The table below lists the minimum direct gap, formation energy and minimum optical phonon frequency of 12 crystals of space group I-42d, calculated with PBEsol in the unnamed code.

| crystal | minimum direct gap (eV) | formation energy (eV/atom) | min. optical phonon at Γ (cm⁻¹) |
|---|---|---|---|
| MgSiP2 | 1.1 | -0.4184 | 114.74 |
| CaLa2S4 | 2.0 | -2.2514 | 91.76 |
| LiInS2 | 2.2 | -0.9557 | 82.65 |
| CaLa2Se4 | 1.7 | -2.0527 | 81.79 |
| Al2GeSe | 1.3 | -0.3151 | 79.03 |
| Zn2SeS | 1.6 | -0.7450 | 75.86 |
| Mg2TeSe | 2.3 | -1.0111 | 58.54 |
| CaSiAs2 | 1.2 | -0.5689 | 56.89 |
| LiAlTe2 | 2.2 | -0.6681 | 46.26 |
| CdSiAs2 | 0.6 | -0.1009 | 44.87 |
| GaAgTe2 | 0.3 | -0.2257 | 31.15 |
| AgBSe2 | 1.6 | -0.0618 | 22.41 |

The table shows a tendency for the formation energy to be lower in crystals whose minimum direct gap is larger. The comparison of AgBSe2 with MgSiP2 departs from the trend: the minimum direct gap is 1.6 eV for AgBSe2 and 1.1 eV for MgSiP2, but the formation energy is -0.0618 eV/atom and -0.4184 eV/atom, so AgBSe2 has the higher value. LiAlTe2 and CaLa2Se4 form a further exception: the larger minimum direct gap belongs to LiAlTe2 (2.2 eV compared with 1.7 eV), yet its formation energy is higher (-0.6681 eV/atom compared with -2.0527 eV/atom).